**Lithium vacancies: defect formation energy, maximum shift of a host atom and outward shift of the neighbours**

This entry records defect formation energy, maximum shift of a host atom and outward shift of the neighbours for 14 lithium vacancies. None of the values are measured: each comes from a PET-OMat-S calculation in UPET 0.3.1.

```
crystal     crystal structure                                                                                                 defect  defect formation energy (eV)  max. shift of a host atom (Å)  mean outward shift of neighbours (Å)
KLiHfN2                 P-4m2                                                                           Li vacancy, cell of 29 atoms                           2.4                           0.12                                   0.1
LiAg3O2                  Ibam                                                                           Li vacancy, cell of 23 atoms                           3.2                           0.29                                   0.2
Li3N                   P6/mmm                                                             Li vacancy (6-fold site), cell of 31 atoms                           1.1                           0.53                                  -0.2
LiHg3                P6_3/mmc                                                                           Li vacancy, cell of 23 atoms                           0.1                           0.13                                   0.0
LiMgSb           half-Heusler                                                                           Li vacancy, cell of 23 atoms                           0.5                           0.50                                  -0.2
LiIO3                    P6_3                                                                           Li vacancy, cell of 29 atoms                           4.3                           0.51                                   0.1
NaLi3H4                 Pm-3m                                                                           Li vacancy, cell of 31 atoms                           2.0                           0.37                                   0.3
LiAg                     P3m1                                                             Li vacancy (site 1 of 2), cell of 35 atoms                           0.5                           0.06                                   0.0
Li6BiSb                  R-3m  Li vacancy (next to 1 Bi, 10 Li and 3 Sb), −0.5% biaxial strain in the (0001) plane, cell of 31 atoms                           0.8                           1.07                                  -0.2
Li3Zn2SbO6               C2/m                                                             Li vacancy (site 1 of 2), cell of 35 atoms                           3.7                           0.26                                   0.1
Li3YBi2                 P-3m1                                                            Li vacancy (14-fold site), cell of 35 atoms                           0.8                           0.16                                   0.0
Li2GePbS4               I-42m                                                                           Li vacancy, cell of 31 atoms                           3.0                           0.27                                   0.0
Li2AgSn                 F-43m                                                   Li vacancy (next to 4 Ag and 4 Li), cell of 31 atoms                           1.1                           0.24                                  -0.1
LiCu3                  I4/mmm                                                                           Li vacancy, cell of 31 atoms                           1.3                           0.04                                   0.0
```

The defect formation energy is highest for the Li vacancy in LiIO3 (4.3 eV) and lowest for the Li vacancy in LiHg3 (0.1 eV). There is a general tendency in the table for a larger outward shift of the neighbours to go with a higher defect formation energy, although it does not hold for every pair. It does not hold for the Li vacancy in LiHg3 against the Li vacancy in Li3N: outward shift of the neighbours 0.0 Å against -0.2 Å, but defect formation energy 0.1 eV against 1.1 eV, so the defect formation energy of the Li vacancy in LiHg3 is lower. A further case: the Li vacancy in NaLi3H4 has a larger outward shift of the neighbours than the Li vacancy in LiIO3 (0.3 Å as opposed to 0.1 Å), and yet the defect formation energy of the Li vacancy in NaLi3H4, 2.0 eV, is lower than that of the Li vacancy in LiIO3, 4.3 eV. Taking only the 3 crystals that contain oxygen gives a mean defect formation energy of 3.7 eV. The rest of the table gives 1.2 eV.

Defect energies are given for neutral defects, with atoms exchanged with the pure elements.